**Exercise on crystals that contain sulfur: Young's modulus, bulk modulus and density**

The table below lists the Young's modulus, bulk modulus and density of 16 crystals that contain sulfur, all calculated with PBEsol in the unnamed plane-wave code.

| crystal | Young's modulus (GPa) | bulk modulus (GPa) | density (g/cm³) |
|---|---|---|---|
| ZrSiS (P4/nmm) | 233 | 141 | 5.1 |
| ThSO (P4/nmm) | 182 | 147 | 9.0 |
| ThSbS (P4/nmm) | 126 | 94 | 8.9 |
| Zn2SnS3 (P-3m1) | 90 | 82 | 5.3 |
| Zn5Se2S3 (I-4m2) | 84 | 73 | 4.7 |
| AlGaAg2S4 (P3m1) | 84 | 87 | 5.1 |
| Ba2SrS3 (Immm) | 70 | 48 | 4.2 |
| Zn4Te2SeS (P3m1) | 68 | 58 | 5.4 |
| ZnCu2PbS4 (I-42m) | 66 | 73 | 5.4 |
| TlBiS2 (P6_3/mmc) | 57 | 47 | 7.6 |
| Zn2CdHgSe3S (Pm) | 55 | 58 | 6.1 |
| K2TiSb2S6 (P-3) | 48 | 35 | 3.4 |
| CuS (zinc blende) | 47 | 99 | 4.7 |
| Hg4SeS3 (Pmm2) | 42 | 58 | 7.7 |
| Cd4TeSe2S (Pm) | 41 | 50 | 5.6 |
| Li2In4Bi2SeS3 (C2) | 35 | 34 | 5.4 |

Sorting the crystals by density does not bring any order into the bulk modulus.